Listed here are 15 crystals of three elements together with their effective electron mass and effective hole mass, which were obtained from PBEsol calculations in VASP.

```
crystal   structure  electron mass (mₑ)  hole mass (mₑ)
TlNO3           R3m               1.685             3.2
Mg7ZnO8        P2/m               0.341             2.3
GaBiS3       P2_1/m               0.396             1.8
Y2ReO5         P4/n               0.861             1.7
ZrSi3C4        Amm2               0.457             1.3
RbBiTe2        R-3m               0.136             0.8
Ti3SnO8         R-3               1.585             0.7
Si3PbC4        Pmm2               0.303             0.7
Mg2TeS        P-4m2               0.244             0.6
Al2CS          P3m1               0.367             0.5
Sc3GaN4      P2_1/m               0.308             0.5
ScAgS2         P3m1               0.816             0.4
Y2TeO2       I4/mmm               1.971             0.4
B4P3N        P6_3mc               0.394             0.3
AlGa5As6       Pmm2               0.039             0.1
```

Among these crystals, TlNO3 has the largest effective hole mass, 3.2 mₑ, and AlGa5As6 the smallest effective hole mass, 0.1 mₑ. Comparing the effective electron mass with the effective hole mass across the table reveals no systematic trend.

A similar effective electron mass does not guarantee a similar effective hole mass: GaBiS3 and B4P3N have 0.396 mₑ and 0.394 mₑ, respectively, but 1.8 mₑ and 0.3 mₑ. The 5 crystals that contain oxygen have a mean effective hole mass of 1.7 mₑ, compared with 0.7 mₑ for the rest.